## Computed work function and density of states near the Fermi level for films with (11-20) faces

Listed below are 8 films with (11-20) faces with their work function and density of states near the Fermi level, all calculated with WC using SIESTA. The crystal structures had been relaxed beforehand with a different method, PBEsol.

```json
[
  {"crystal": "WSiC2(11-20)", "crystal structure": "R3m", "film": "4.6 Å", "work function (eV)": 4.54, "DOS within 0.2 eV of the Fermi level (states/eV per atom)": 0.4},
  {"crystal": "Si3C(11-20)", "crystal structure": "R3m", "film": "5.0 Å", "work function (eV)": 4.96, "DOS within 0.2 eV of the Fermi level (states/eV per atom)": 0.4},
  {"crystal": "Zr(11-20)", "crystal structure": "–", "film": "8 Å, Zr at the surface", "work function (eV)": 2.49, "DOS within 0.2 eV of the Fermi level (states/eV per atom)": 1.2},
  {"crystal": "NbVC(11-20)", "crystal structure": "P3m1", "film": "6.0 Å", "work function (eV)": 2.99, "DOS within 0.2 eV of the Fermi level (states/eV per atom)": 0.9},
  {"crystal": "Ti2CN(11-20)", "crystal structure": "R-3m", "film": "6.0 Å", "work function (eV)": 3.42, "DOS within 0.2 eV of the Fermi level (states/eV per atom)": 0.6},
  {"crystal": "Li2Mg4CoAu(11-20)", "crystal structure": "R-3m", "film": "6.8 Å", "work function (eV)": 3.42, "DOS within 0.2 eV of the Fermi level (states/eV per atom)": 0.6},
  {"crystal": "CoNiSi4(11-20)", "crystal structure": "R-3m", "film": "3.8 Å", "work function (eV)": 4.58, "DOS within 0.2 eV of the Fermi level (states/eV per atom)": 0.5},
  {"crystal": "Mn2BiAs(11-20)", "crystal structure": "P-6m2", "film": "5.7 Å", "work function (eV)": 4.22, "DOS within 0.2 eV of the Fermi level (states/eV per atom)": 0.6}
]
```

As a tendency, the work function and the density of states near the Fermi level move in opposite directions. The tendency does not hold for CoNiSi4(11-20) and WSiC2(11-20). Although CoNiSi4(11-20) has a larger work function, 4.58 eV against 4.54 eV, its density of states near the Fermi level of 0.5 states/eV per atom is higher than the 0.4 states/eV per atom of WSiC2(11-20).